Calculated change in volume per atom and maximum gap near the Fermi level for point defects in crystals that contain selenium

This table holds change in volume per atom and maximum gap near the Fermi level of 11 point defects in crystals that contain selenium, each computed with WC using SIESTA.

```
crystal       crystal structure                                             defect  change in volume (%)  max. gap near the Fermi level (eV)
ZnCu2GeSe2S2             Pmn2_1                                              25% I                  7.46                                 0.2
ZnHgSeS                      Cm  12.5% Au, −3% biaxial strain in the (10-10) plane                  0.67                                 0.3
ZnCd2HgSe3S                  Pm                         As-doped, cell of 32 atoms                 −0.58                                 0.3
ZnCd4Se2S3                  R3m                                             25% Al                 −2.35                                 0.3
VAg3Se3S                    R3m                          P-doped, cell of 32 atoms                 −0.13                                 0.4
ZnCd4Se5                  I-4m2                                              10% P                 −1.47                                 0.6
Bi2SeO2                  I4/mmm                                             10% In                 −1.29                                 0.6
Zn4Cd2SeS5                 P3m1                         Ag-doped, cell of 36 atoms                 −0.95                                 0.7
Zn5TeSe2S2                I-4m2                                             20% Al                  2.47                                 1.0
Zn8SeS7                    P3m1                                           4.76% Cl                  1.64                                 1.4
Zn4SeS3                      Pm                                           6.25% Ga                  1.55                                 1.5
```

Of all entries, Zn4SeS3 with 6.25% Ga has the largest maximum gap near the Fermi level at 1.5 eV, while ZnCu2GeSe2S2 with 25% I has the smallest at 0.2 eV. This table shows no consistent relation between the maximum gap near the Fermi level and the change in volume per atom.